**Calculated net spin moment per atom, density of states near the Fermi level and degree of spin polarisation near the Fermi level of crystals of three elements**

The table below listed the net spin moment per atom, density of states near the Fermi level and degree of spin polarisation near the Fermi level of 16 crystals of three elements, all calculated with rev-vdW-DF2 in VASP. We took the crystal structures as previously relaxed with PBE.

| crystal | structure | net moment per atom (μB) | DOS within 0.2 eV of the Fermi level (states/eV per atom) | degree of spin polarisation (%) |
|---|---|---|---|---|
| NbMoO5 | Amm2 | 0.07 | 0.30 | 0 |
| HfV2O6 | C222 | 0.22 | 0.26 | 90 |
| TiCrB | P-62m | 0.23 | 0.81 | 46 |
| Ta2CoMo | Heusler | 0.24 | 0.74 | 40 |
| HfCoSi | half-Heusler | 0.28 | 1.40 | 29 |
| KFe2As2 | I4/mmm | 0.30 | 0.85 | 64 |
| SrRuO3 | I4/mcm | 0.36 | 0.51 | 25 |
| MnAlGe | P4/nmm | 0.63 | 0.56 | 26 |
| TiCrSb | P-62m | 0.63 | 0.95 | 16 |
| Al3FeCo4 | P4/mmm | 0.66 | 0.40 | 48 |
| MnNiP | P-62m | 0.76 | 0.64 | 60 |
| MnCoP | P-62m | 0.99 | 0.59 | 34 |
| Fe2Ni5Pt | Pmmm | 1.18 | 0.87 | 60 |
| Mn5FeSn2 | Amm2 | 1.28 | 0.87 | 10 |
| Fe2CoNi5 | Pmmm | 1.28 | 0.70 | 56 |
| Fe5Co3Pt2 | P4/mmm | 2.01 | 0.82 | 60 |

The degree of spin polarisation near the Fermi level was highest for HfV2O6 and lowest for NbMoO5, with values of 90 % and 0 %. Comparing the columns for degree of spin polarisation near the Fermi level and net spin moment per atom revealed no clear tendency in either direction. Taking only the 3 crystals that contain nickel, we obtained a mean degree of spin polarisation near the Fermi level of 59 %, compared with 38 % for all others.